**Table of gap between filled and empty levels, defect formation energy, outward shift of the neighbours and maximum shift of a host atom for point defects in crystals that contain sulfur**

The table below lists the gap between filled and empty levels, defect formation energy, outward shift of the neighbours and maximum shift of a host atom of 7 point defects in crystals that contain sulfur, all of which I calculated with LDA in the unnamed code.

| crystal | crystal structure | defect | gap between filled and empty levels (eV) | defect formation energy (eV) | mean outward shift of neighbours (Å) | max. shift of a host atom (Å) |
|---|---|---|---|---|---|---|
| MgCdS2 | P3m1 | S vacancy (next to 1 Cd and 3 Mg), cell of 35 atoms | 1.94 | 3.69 | -0.250 | 0.8 |
| TiSnS4 | I-4 | Ti-on-Sn antisite, cell of 30 atoms | 1.05 | -2.29 | -0.155 | 0.2 |
| GeSnSeS3 | C2/m | S vacancy (next to 2 Ge and 1 Sn), cell of 23 atoms | 0.28 | 1.09 | 0.097 | 0.7 |
| In4SeS5 | C2 | Se-on-S antisite (site 3 of 3), cell of 40 atoms | 0.18 | 0.39 | 0.069 | 0.1 |
| SnPbSeS | – | Pb-on-Se antisite, sheet, cell of 36 atoms | 0.00 | 2.68 | -0.084 | 0.4 |
| Cd7Te2S5 | R3m | Cd vacancy (site 2 of 7), cell of 41 atoms | 0.00 | 2.90 | -0.180 | 0.5 |
| Hg8Te2Se3S3 | P3m1 | Se-on-S antisite (site 1 of 3), cell of 48 atoms | 0.00 | 0.06 | 0.090 | 0.1 |

Where one crystal has a higher defect formation energy than another, its maximum shift of a host atom is usually larger too. Compare the Se-on-S antisite in In4SeS5 and the Ti-on-Sn antisite in TiSnS4. Although the defect formation energy of the Se-on-S antisite in In4SeS5 (0.39 eV) is higher than that of the Ti-on-Sn antisite in TiSnS4 (-2.29 eV), the maximum shift of a host atom of the Se-on-S antisite in In4SeS5 (0.1 Å) is smaller than that of the Ti-on-Sn antisite in TiSnS4 (0.2 Å).

All defects here are neutral. Their energies refer to atoms exchanged with the pure elements.